### Crystals of four elements: minimum direct gaps

This entry collects the minimum direct gaps of 12 crystals of four elements. The values are results of r2SCAN calculations performed with the unnamed code. The crystal structures had previously been relaxed with PBEsol, and these calculations were made on the relaxed structures. It should be understood that the mean atomic mass follows from the formula and is not a calculated result.

```
crystal	minimum direct gap (eV)	mean atomic mass (u)
LaLuAl2O6 (I-42m)	4.4	46.38
KLaZr2O6 (Amm2)	4.1	45.64
ZrSiGe2O8 (Cmm2)	3.0	32.71
MgGaInO4 (R3m)	2.9	38.98
YScInN3 (P3m1)	2.4	48.45
MgCdSeS (P3m1)	2.3	61.94
Sc4GaInN6 (Pm)	1.5	37.37
GaCu2BiSe4 (I-4)	1.3	90.21
Zn2CdHgS4 (P3m1)	1.3	71.50
NaLiCu2Se2 (Immm)	1.1	52.49
AlIn4Sb2P3 (Cm)	0.3	82.27
MgCu2SnSe4 (I-42m)	0.2	73.25
```

A tendency is apparent: the minimum direct gap is mostly smaller in those crystals where the mean atomic mass is higher. The tendency does not hold for LaLuAl2O6 and Sc4GaInN6. With a mean atomic mass of 46.38 u, LaLuAl2O6 lies above Sc4GaInN6 at 37.37 u, yet the minimum direct gap of LaLuAl2O6 is larger, with 4.4 eV against 1.5 eV. The values of minimum direct gap lie between 0.2 eV, found for MgCu2SnSe4, and 4.4 eV, found for LaLuAl2O6.